# Computed maximum atomic spin moments of crystals of two elements

Calculated maximum atomic spin moments for 7 crystals of two elements are given in the table. The calculations used RPBE as implemented in SIESTA 5.4.2. The crystal structures had been relaxed with PBE before these calculations. The mean atomic mass follows from the formula alone and was not calculated.

| crystal | structure | max. spin moment of an atom (μB) | mean atomic mass (u) |
|---|---|---|---|
| Fe5Si3 | P6_3/mcm | 1.91 | 45.44 |
| ZrFe2 | cubic Laves | 1.95 | 67.64 |
| Fe2Ru | Fmmm | 2.66 | 70.92 |
| ZrMn2 | cubic Laves | 1.00 | 67.03 |
| FeRh | CsCl type | 3.22 | 79.38 |
| NbFe2 | P6_3/mmc | 1.57 | 68.20 |
| MnSi | P2_13 | 1.02 | 41.51 |

ZrMn2 shows the smallest maximum atomic spin moment (1.00 μB), and FeRh the largest (3.22 μB). Crystals with a larger maximum atomic spin moment tend to have a higher mean atomic mass as well, although the trend is not strict. An exception is Fe5Si3: its maximum atomic spin moment (1.91 μB) is larger than that of ZrMn2 (1.00 μB), yet its mean atomic mass (45.44 u) is lower than that of ZrMn2 (67.03 u).